Crystals of three elements: shear modulus, maximum zone-centre phonon frequency without LO shift, elastic constant C33 and elastic constant C44

We consider here 17 crystals of three elements, whose shear modulus, maximum zone-centre phonon frequency without LO shift, elastic constant C33 and elastic constant C44 were computed with PBE in VASP and are listed in the table that follows.

| crystal | shear modulus (GPa) | max. phonon at Γ, no LO shift (cm⁻¹) | C33 (GPa) | C44 (GPa) |
|---|---|---|---|---|
| WSiAs (P4/nmm) | 79 | 433 | 272.89 | 91 |
| Al2InSb3 (P3m1) | 25 | 308 | 89.17 | 22 |
| TaNbSe8 (P422) | 34 | 251 | 125.36 | 25 |
| Ba2HfO4 (I4/mmm) | 60 | 523 | 183.03 | 46 |
| LiAlTe2 (R-3m) | 25 | 329 | 55.59 | 18 |
| Cd3SnTe4 (P4/mmm) | 21 | 116 | 91.39 | 19 |
| Al3Sb2As (I-4m2) | 32 | 341 | 82.13 | 40 |
| YAlN2 (R3m) | 23 | 691 | 296.13 | 2 |
| Sc2SeO2 (I4/mmm) | 27 | 583 | 170.89 | 3 |
| Ca2HN (P-3m1) | 23 | 741 | 103.58 | 8 |
| Al4GaP5 (I-4) | 48 | 428 | 125.47 | 61 |
| Ag2ClF (P4/mmm) | 6 | 237 | 89.00 | 3 |
| Na3ICl2 (P-3m1) | 12 | 211 | 33.28 | 13 |
| Al2InN3 (P3m1) | 85 | 764 | 365.69 | 69 |
| TiCrN2 (P4/mmm) | 166 | 531 | 587.68 | 127 |
| Tl3BrCl2 (P-6m2) | 5 | 152 | 32.82 | 7 |
| AlGa2As3 (P3m1) | 40 | 354 | 132.07 | 36 |

There is a general tendency for the shear modulus to be higher in those crystals whose elastic constant C44 is higher. Compare Cd3SnTe4 with Sc2SeO2. With 19 GPa against 3 GPa, Cd3SnTe4 has a higher elastic constant C44, yet its shear modulus of 21 GPa is lower than the 27 GPa of Sc2SeO2.